The following table covers 9 crystals of space group I4/m. Their minimum optical phonon frequency, formation energy, mean nearest-neighbour distance and density are not measured values but results of SevenNet-0 calculations that I carried out with SevenNet 0.13.0.

```
crystal    min. optical phonon at Γ (cm⁻¹)  formation energy (eV/atom)  mean nearest-neighbour distance (Å)  density (g/cm³)
Cd4HgO5                                 74                       -0.87                                2.360              8.7
Nb5CN4                                 -74                       -0.90                                2.154              7.9
Sr2TiPbO6                              -78                       -2.43                                2.127              6.4
Sr2ZrSnO6                              -84                       -2.78                                2.197              5.7
Sr2HfPbO6                             -106                       -2.57                                2.200              7.5
Sr2ZrPbO6                             -113                       -2.49                                2.222              6.4
Ca2TiRuO6                             -126                       -2.48                                2.061              4.6
Ca2TiSnO6                             -142                       -2.69                                2.074              4.7
Ca2ZrHfO6                             -172                       -3.30                                2.159              5.5
```

A higher density usually goes together with a higher minimum optical phonon frequency in this table. The tendency does not hold for Ca2ZrHfO6 and Ca2TiRuO6. The density is 5.5 g/cm³ for Ca2ZrHfO6 and 4.6 g/cm³ for Ca2TiRuO6, so it is higher for Ca2ZrHfO6, whereas the minimum optical phonon frequency of Ca2ZrHfO6 (-172 cm⁻¹) is lower than that of Ca2TiRuO6 (-126 cm⁻¹). Crystals that contain calcium, of which there are 3, average -147 cm⁻¹ in minimum optical phonon frequency, while the others average -64 cm⁻¹. Among these crystals, the minimum optical phonon frequency reaches its maximum of 74 cm⁻¹ for Cd4HgO5 and its minimum of -172 cm⁻¹ for Ca2ZrHfO6. For Sr2TiPbO6 -78 cm⁻¹, Sr2ZrPbO6 -113 cm⁻¹, Sr2HfPbO6 -106 cm⁻¹, which varies only one element down a group of the periodic table, the minimum optical phonon frequency changes direction along the way. The phonon frequencies are tabulated below. By the usual convention, a negative value marks an imaginary frequency, which indicates that the structure is not stable in this arrangement.